Arsenic-doped crystals with their calculated distance to the site's neighbours and density of states near the Fermi level

For each of 8 arsenic-doped crystals, the table shows the distance to the site's neighbours and density of states near the Fermi level. These figures were computed with GFN1-xTB, using tblite.

| crystal | crystal structure | defect | mean distance to neighbours (Å) | DOS within 0.4 eV of the Fermi level (states/eV per atom) |
|---|---|---|---|---|
| Si4Ge3C | P-43m | As-doped, cell of 32 atoms | 2.4394 | 0.118 |
| Si4Ge3Sn | P3m1 | As-doped, cell of 32 atoms | 2.5193 | 0.178 |
| NbW3S8 | Pmm2 | As-doped, cell of 24 atoms | 2.5300 | 0.376 |
| TiMoS4 | P-6m2 | As-doped, cell of 24 atoms | 2.6309 | 0.752 |
| TiMoSe4 | P-6m2 | As-doped, cell of 24 atoms | 2.6380 | 0.806 |
| Si6GeC5 | Cm | As-doped, cell of 36 atoms | 2.0150 | 0.143 |
| Ge7C | P-43m | As-doped, cell of 32 atoms | 2.6121 | 0.135 |
| Ge | R-3 | As-doped, cell of 32 atoms | 2.5791 | 0.194 |

Where the distance to the site's neighbours is larger, the density of states near the Fermi level is mostly higher too. Not every crystal fits. As-doped Ge7C has the larger distance to the site's neighbours (2.6121 Å, against 2.5193 Å for As-doped Si4Ge3Sn) but the lower density of states near the Fermi level (0.135 states/eV per atom, against 0.178 states/eV per atom). Crystals that contain silicon, 3 in all, average 2.3246 Å in distance to the site's neighbours, against 2.5980 Å for the rest.